Computed net spin moment per atom and density of states near the Fermi level of films that contain iron

We calculated the net spin moment per atom and density of states near the Fermi level of 10 films that contain iron. The method was PBE, and the program was GPAW. The results are in the table. Before these calculations, the structures were relaxed with PBEsol.

| crystal | crystal structure | film | net moment per atom (μB) | DOS within 0.2 eV of the Fermi level (states/eV per atom) |
|---|---|---|---|---|
| MnAl2FeSn2(001) | P-4m2 | 12.0 Å | 0.32 | 0.60 |
| NbZn2Fe(110) | P4/mmm | 5.8 Å | 0.58 | 0.78 |
| FeB(001) | Pnma | 7.9 Å | 0.80 | 0.65 |
| FeF2(001) | rutile | 4.2 Å | 1.33 | 0.37 |
| MnGaFeBi(100) | Pmn2_1 | 6.2 Å | 1.34 | 0.70 |
| Mn3FeAs2(100) | – | 7 Å, Fe at the surface | 1.67 | 0.81 |
| FePd(11-20) | R-3m | 4.0 Å | 1.68 | 0.93 |
| FePt(110) | – | 8 Å, Fe at the surface | 1.69 | 1.09 |
| FeCo(010) | Cmmm | 4.0 Å | 2.31 | 0.87 |
| Fe3Co(010) | Cmmm | 4.0 Å | 2.47 | 0.93 |

The net spin moment per atom ranged from 0.32 μB for MnAl2FeSn2(001) to 2.47 μB for Fe3Co(010). Net spin moment per atom and density of states near the Fermi level tended to rise together. A larger net spin moment per atom usually came with a higher density of states near the Fermi level. Compare FeF2(001) with NbZn2Fe(110). The net spin moment per atom of FeF2(001) was 1.33 μB, that of NbZn2Fe(110) was 0.58 μB. The density of states near the Fermi level came to 0.37 states/eV per atom and 0.78 states/eV per atom. So the density of states near the Fermi level of FeF2(001) was lower, against the tendency.